## Exercise: comparing minimum direct gap and mean nearest-neighbour distance across crystals that contain selenium

Let us work through a set of 11 crystals that contain selenium. Their minimum direct gap and mean nearest-neighbour distance were calculated with GPAW 26.7.0 at the PBEsol level and are listed below.

| crystal | structure | minimum direct gap (eV) | mean nearest-neighbour distance (Å) |
|---|---|---|---|
| Pb2TeSe | P4mm | 0.359 | 3.02 |
| Zn3TeSeS | P3m1 | 0.377 | 2.41 |
| SnSeS | R3m | 0.558 | 2.62 |
| Sn4TeSe4S3 | P3m1 | 0.610 | 2.66 |
| BiSbSe3 | C2 | 0.613 | 2.71 |
| ZnSnSeS | P3m1 | 0.621 | 2.48 |
| Na2CdSnSe3S | Cm | 0.966 | 2.55 |
| BaSrSeO | P4/mmm | 1.634 | 2.92 |
| Ba5TeSe4 | I4/m | 1.776 | 3.26 |
| CsKMgSe2 | P-4m2 | 1.777 | 2.98 |
| GeSeS | P1 | 1.853 | 2.29 |

There is no obvious tendency linking minimum direct gap and mean nearest-neighbour distance among these crystals. The largest minimum direct gap in the table belongs to GeSeS (1.853 eV). The smallest belongs to Pb2TeSe (0.359 eV).